The table below lists 10 sheets that contain selenium together with their band gap and interlayer binding energy, all of which were calculated with r2SCAN+D3(BJ) in VASP.

| crystal | form | band gap (eV) | binding energy of the two layers (J/m²) |
|---|---|---|---|
| Bi2TeSe2 | turned 180°, Se over Te | 1.15 | 0.309 |
| BiSbTe2Se | turned 180°, Te over Se | 0.70 | 0.308 |
| BiSbTeSe2 | parallel, Se over Bi | 1.03 | 0.293 |
| TiSe2 | parallel, Se over Se | 0.00 | 0.266 |
| In2SeS | parallel, S over In | 1.63 | 0.249 |
| Ga2TeSe | turned 180°, Te over a hollow | 1.36 | 0.249 |
| SnSe2 | parallel, Se over Se | 1.04 | 0.171 |
| GaSe | parallel, Se over Se | 2.21 | 0.167 |
| GaInSe2 | turned 180°, Se over Se | 1.63 | 0.161 |
| GaInSeS | parallel, Se over S | 1.76 | 0.158 |

If we order the crystals by interlayer binding energy, we see that those with a higher interlayer binding energy mostly have a smaller band gap, though not in every case. Compare Bi2TeSe2 with TiSe2: Bi2TeSe2 has the higher interlayer binding energy, 0.309 J/m² against 0.266 J/m², while its band gap of 1.15 eV is larger than the 0.00 eV of TiSe2.